## Computed surface energy and mean nearest-neighbour distance for films that contain oxygen

This memo covers 11 films that contain oxygen. Their surface energy and mean nearest-neighbour distance come from PET-OMat-S calculations run in UPET 0.3.1 and are given in the table that follows.

```
crystal         crystal structure    film  surface energy (J/m²)  mean nearest-neighbour distance (Å)
TiO2(100)                    C2/m   5.9 Å                  0.379                                1.857
Cu3AuO2(0001)                R-3m   5.8 Å                  0.480                                1.915
CuO(101)                 P4_2/mmc  10.2 Å                  0.671                                1.894
LaLuO3(001)                  Pnma   8.7 Å                  1.114                                2.206
MgZnO2(11-20)                 R3m   6.5 Å                  1.115                                1.923
SrSb2O6(11-20)              P-31m  10.7 Å                  1.136                                2.039
HfSnO4(010)                  Cmmm  10.2 Å                  1.242                                2.036
SiO2(110)                   I-42d   5.3 Å                  1.248                                1.636
BeO(10-10)               wurtzite   9.3 Å                  1.332                                1.596
VAlO3(0001)                   R-3  13.6 Å                  1.358                                1.907
MgO(110)                rock salt   6.0 Å                  2.099                                2.017
```

No clear trend links surface energy to mean nearest-neighbour distance in this set of crystals.